Results for crystals that contain lead: density and volume per atom

Calculations with LDA in GPAW provide the density and volume per atom of 8 crystals that contain lead, which are set out in the table below. The column of mean atomic masses stands apart from the rest, as these values follow from the formula rather than from the calculations.

```
crystal    structure  mean atomic mass (u)  density (g/cm³)  volume per atom (Å³)
PbTe        P6_3/mmc                 167.4             6.97                39.876
SnPbTe2       P4/nmm                 145.3             7.73                31.201
Pb2SeS          P4mm                 131.4             8.33                26.196
PbO        rock salt                 111.6            11.03                16.800
SiSnPbC         Pmm2                  91.5             7.00                21.704
SnPbO3          P4mm                  74.8             9.40                13.213
WMoPb2O8         I-4                  68.5             8.12                14.006
BaTi2PbO6       I4mm                  53.6             7.27                12.241
```

Looking across the table, the volume per atom is mostly larger where the mean atomic mass is higher, even if this does not hold for every pair of crystals. PbO runs against this tendency: its mean atomic mass of 111.6 u is higher than that of SiSnPbC (91.5 u), yet its volume per atom, 16.800 Å³, is smaller than the 21.704 Å³ found for SiSnPbC. Averaging the volume per atom separately gives 14.065 Å³ for the 4 crystals that contain oxygen and 29.744 Å³ for the rest of the table.